# A comparison of volume per atom, Young's modulus and effective hole mass across crystals that contain sulfur

The table below lists the volume per atom, Young's modulus and effective hole mass of 10 crystals that contain sulfur, as calculated with r2SCAN in VASP. The column of mean atomic mass is obtained from the formula of each crystal rather than from the calculations.

| crystal | structure | mean atomic mass (u) | volume per atom (Å³) | Young's modulus (GPa) | hole mass (mₑ) |
|---|---|---|---|---|---|
| Cd4TeSeS2 | Pm | 90 | 28.5 | 43.2 | 0.293 |
| Cd2SeS | P-4m2 | 84 | 27.2 | 44.0 | 0.297 |
| BeS | zinc blende | 21 | 14.5 | 167.1 | 0.468 |
| PdPt3S4 | Fmmm | 102 | 18.7 | 88.7 | 0.484 |
| BeS | wurtzite | 21 | 14.5 | 165.5 | 0.586 |
| Ca3SiS | Imma | 36 | 28.5 | 46.7 | 0.775 |
| Sr3SiS | Imma | 65 | 34.3 | 38.6 | 1.304 |
| ScCdPS | R3m | 55 | 25.7 | 39.5 | 1.790 |
| CsAlS2 | C2/c | 56 | 31.3 | 22.3 | 1.917 |
| Sn2SO3 | R-3m | 53 | 16.6 | 126.2 | 5.822 |

Crystals with a higher Young's modulus tend, on the whole, to have a smaller volume per atom. Ca3SiS departs from this tendency. Its Young's modulus is higher than that of ScCdPS (46.7 GPa against 39.5 GPa), yet its volume per atom is larger (28.5 Å³ against 25.7 Å³). Of the crystals in the table, 3 contain cadmium. Their mean Young's modulus is 42.2 GPa, while that of the remaining crystals is 93.6 GPa.